**Reading a table of sheets that contain antimony: band gap, electron affinity and ionisation energy**

The band gap, electron affinity and ionisation energy of 8 sheets that contain antimony appear in the table that follows. They come from calculations with PBE, carried out in GPAW. It should be borne in mind that the atomic positions and cell shapes come from a prior relaxation with PBEsol.

| crystal | band gap (eV) | electron affinity (eV) | ionisation energy (eV) |
|---|---|---|---|
| YSbS3 | 1.867 | 4.293 | 6.16 |
| BiSb3Se2S4 | 0.751 | 5.098 | 5.85 |
| Bi3SbTeSe5 | 0.751 | 4.903 | 5.65 |
| BiSb3Te2Se4 | 0.866 | 4.644 | 5.51 |
| HgSbSe3 | 0.606 | 4.880 | 5.49 |
| Bi3SbTe3Se3 | 0.497 | 4.787 | 5.28 |
| BiSb3Te2Se2S2 | 0.642 | 4.507 | 5.15 |
| Sb2Te2Se | 0.723 | 4.019 | 4.74 |

At one end of the range of ionisation energies stands YSbS3, with 6.16 eV. At the other end is Sb2Te2Se, with 4.74 eV. Crystals with a higher ionisation energy tend, on the whole, to have a larger band gap as well. Compare HgSbSe3 with Sb2Te2Se: HgSbSe3 has the higher ionisation energy, 5.49 eV as against 4.74 eV, and yet its band gap (0.606 eV) is smaller than that of Sb2Te2Se (0.723 eV). The 5 crystals that contain tellurium have a mean ionisation energy of 5.27 eV, while the others average 5.83 eV.